Calculated longitudinal speed of sound and volume per atom of crystals of four elements

Calculated values of longitudinal speed of sound and volume per atom are reported here for 13 crystals of four elements. All calculations used MACE-MPA-0 as implemented in MACE.

```json
[
  {"crystal": "RbK2AuO", "structure": "P4/mmm", "longitudinal speed of sound (km/s)": 2.728, "volume per atom (Å³)": 30.934},
  {"crystal": "Al2Ag2Se3S", "structure": "C2", "longitudinal speed of sound (km/s)": 4.018, "volume per atom (Å³)": 24.486},
  {"crystal": "Sc2AlGaP4", "structure": "P3m1", "longitudinal speed of sound (km/s)": 5.884, "volume per atom (Å³)": 23.595},
  {"crystal": "ZnBeCdSe3", "structure": "P3m1", "longitudinal speed of sound (km/s)": 4.137, "volume per atom (Å³)": 23.538},
  {"crystal": "MgSnPbS3", "structure": "P3m1", "longitudinal speed of sound (km/s)": 4.104, "volume per atom (Å³)": 23.371},
  {"crystal": "Fe3Ni2AgPt6", "structure": "C2/m", "longitudinal speed of sound (km/s)": 4.628, "volume per atom (Å³)": 14.305},
  {"crystal": "Sc2AlInN4", "structure": "P-4m2", "longitudinal speed of sound (km/s)": 6.790, "volume per atom (Å³)": 13.791},
  {"crystal": "CaBiAsO6", "structure": "P312", "longitudinal speed of sound (km/s)": 5.395, "volume per atom (Å³)": 13.618},
  {"crystal": "LuSc2InN4", "structure": "P2/m", "longitudinal speed of sound (km/s)": 7.020, "volume per atom (Å³)": 12.182},
  {"crystal": "Pr2TiAlO6", "structure": "R-3", "longitudinal speed of sound (km/s)": 5.712, "volume per atom (Å³)": 11.617},
  {"crystal": "Hf2TiC2N", "structure": "P-3m1", "longitudinal speed of sound (km/s)": 6.782, "volume per atom (Å³)": 11.510},
  {"crystal": "Fe2Co3Ni6Ru", "structure": "Cm", "longitudinal speed of sound (km/s)": 5.805, "volume per atom (Å³)": 11.371},
  {"crystal": "CaTiAl2O6", "structure": "P4/mmm", "longitudinal speed of sound (km/s)": 9.186, "volume per atom (Å³)": 9.793}
]
```

Where the volume per atom is larger, the longitudinal speed of sound is usually lower. Compared with Fe3Ni2AgPt6, Sc2AlGaP4 has a larger volume per atom (23.595 Å³ against 14.305 Å³) but a higher longitudinal speed of sound (5.884 km/s against 4.628 km/s), contrary to the tendency. Averaged over the 3 entries that contain titanium, the longitudinal speed of sound is 7.227 km/s, compared with 5.051 km/s for the rest.